Calculated maximum shift of a host atom and outward shift of the neighbours for silicon vacancies

The following table gives calculated maximum shift of a host atom and outward shift of the neighbours for 7 silicon vacancies. The calculations used MACE-MPA-0+D3(BJ) and were carried out with MACE.

| crystal | crystal structure | defect | max. shift of a host atom (Å) | mean outward shift of neighbours (Å) |
|---|---|---|---|---|
| MgZnSiO4 | Imma | Si vacancy, cell of 27 atoms | 0.41 | 0.3 |
| ZnSiO3 | R32 | Si vacancy, cell of 39 atoms | 0.32 | 0.2 |
| Si5GeN8 | I-4 | Si vacancy (site 2 of 2), cell of 27 atoms | 0.32 | 0.2 |
| TiSiO4 | Cmmm | Si vacancy, cell of 23 atoms | 0.42 | 0.2 |
| Si3N4 | I-43d | Si vacancy, cell of 27 atoms | 0.21 | 0.1 |
| Si3Ge3N8 | Pm | Si vacancy (site 2 of 3), cell of 27 atoms | 0.16 | 0.0 |
| ZrHfSi2O8 | I-4m2 | Si vacancy (site 1 of 2), cell of 35 atoms | 0.06 | 0.0 |

Values of the maximum shift of a host atom lie between 0.06 Å, for the Si vacancy in ZrHfSi2O8, and 0.42 Å, for the Si vacancy in TiSiO4. Across the table, the maximum shift of a host atom mostly rises with the outward shift of the neighbours, though not in every case. The Si vacancy in MgZnSiO4 and the Si vacancy in TiSiO4 run against the tendency: with an outward shift of the neighbours of 0.3 Å against 0.2 Å, the Si vacancy in MgZnSiO4 has the larger outward shift of the neighbours, whereas its maximum shift of a host atom, 0.41 Å against 0.42 Å, is smaller.